# Table of density and net spin moment per atom, crystals that contain nickel

The table gives density and net spin moment per atom of 8 crystals that contain nickel. These are calculated values, obtained with PBEsol in the unnamed code.

```
crystal             density (g/cm³)  net moment per atom (μB)
La2NiO4 (I4/mmm)              7.319                      0.00
MnNi3 (Cu3Au type)            8.916                      1.13
MnFeCoNi6Pd3 (Pm)             9.827                      1.11
Fe3CoNiPd (Cm)                9.318                      1.73
FeNiB (Ima2)                  8.047                      0.69
CoNi3Cu4 (R3m)                9.401                      0.31
FeNi (P4/mmm)                 8.836                      1.58
FeCo2Ni3 (P4mm)               9.203                      1.27
```

The density of MnFeCoNi6Pd3 is the highest in the set (9.827 g/cm³). The density of La2NiO4 is the lowest (7.319 g/cm³). In this table the density and the net spin moment per atom show no clear relation. A similar density does not mean a similar net spin moment per atom. Fe3CoNiPd and CoNi3Cu4 show 9.318 g/cm³ and 9.401 g/cm³, but 1.73 μB and 0.31 μB. Mean density: 9.437 g/cm³ for the 4 crystals that contain cobalt, 8.280 g/cm³ for the rest.